## Computed minimum direct gap, ionisation energy and electron affinity of films with (110) faces

The minimum direct gap, ionisation energy and electron affinity given here for 10 films with (110) faces were obtained by calculation, using PBEsol as implemented in SIESTA. The crystal structures had been relaxed with r2SCAN before these calculations were made.

```
crystal        crystal structure             film  minimum direct gap (eV)  ionisation energy (eV)  electron affinity (eV)
Ge(110)                     Ia-3  7.4 Å, H-capped                     0.69                    4.36                    3.67
HgCdTe2(110)              Pmc2_1           11.9 Å                     0.95                    5.10                    4.15
Cd3TeSe2(110)             Cmc2_1            8.7 Å                     1.65                    5.73                    4.08
MgZn4O5(110)              I4/mmm            4.3 Å                     1.87                    4.78                    3.43
SiC(110)             zinc blende  9.2 Å, H-capped                     1.93                    5.08                    3.15
Si(110)                     Ia-3  4.7 Å, H-capped                     2.12                    5.06                    3.00
BaO2(110)                 I4/mmm           16.0 Å                     2.14                    2.77                    0.63
AlN(110)             zinc blende           15.5 Å                     2.80                    5.65                    2.91
SnC(110)             zinc blende  3.6 Å, H-capped                     3.48                    4.98                    1.86
K2NaAlF6(110)              Fm-3m            5.7 Å                     5.73                    7.20                    1.47
```

In most cases, a crystal whose electron affinity is larger has a minimum direct gap that is smaller, although there are exceptions. Not every pair follows the trend. SnC(110), whose electron affinity is larger than that of BaO2(110) (1.86 eV versus 0.63 eV), has a minimum direct gap of 3.48 eV, which is larger than the 2.14 eV found for BaO2(110). Of all crystals in the table, HgCdTe2(110) has the largest electron affinity (4.15 eV) and BaO2(110) the smallest (0.63 eV).